**Ionisation energy and band gap for films that contain chlorine**

This table holds calculated ionisation energy and band gap for 13 films that contain chlorine. The method was LDA, and the program was GPAW. Before these calculations, the geometries were relaxed with PBEsol.

| crystal | crystal structure | film | ionisation energy (eV) | band gap (eV) |
|---|---|---|---|---|
| Na4H2ICl(11-20) | – | 7 Å, I at the surface | 5.457 | 3.14 |
| Ba2Ca3Cl10(001) | – | 10 Å, Ba at the surface | 5.555 | 4.07 |
| Mg3H2Cl4(100) | I4/mmm | 14.6 Å | 7.488 | 3.67 |
| Mg2BrCl3(11-20) | P-6m2 | 6.5 Å | 6.713 | 2.61 |
| K3S2Cl3O7(010) | – | 8 Å, S at the surface | 6.333 | 3.31 |
| Na4H2BrCl(11-20) | – | 7 Å, Br at the surface | 5.212 | 3.18 |
| RbCl(001) | rock salt | 6.5 Å | 6.254 | 4.66 |
| AgCl(001) | rock salt | 21.8 Å | 5.595 | 0.67 |
| Na4H2ClF(11-20) | – | 7 Å, F at the surface | 4.163 | 2.85 |
| ZnCl2(100) | Pna2_1 | 12.8 Å | 7.323 | 3.04 |
| PbCl2(010) | Pnma | 4.5 Å | 7.041 | 2.98 |
| Li4BrCl3(010) | C2/m | 9.1 Å | 6.595 | 4.58 |
| Mg2PCl(11-20) | P-6m2 | 11.2 Å | 5.127 | 1.34 |

Of all entries, Mg3H2Cl4(100) shows the highest ionisation energy, 7.488 eV. At the other end is Na4H2ClF(11-20), with 4.163 eV. Sorting by ionisation energy does not sort the band gap in any clear way. Ba2Ca3Cl10(001) and AgCl(001) have nearly the same ionisation energy, 5.555 eV and 5.595 eV. Their band gap differs clearly: 4.07 eV against 0.67 eV.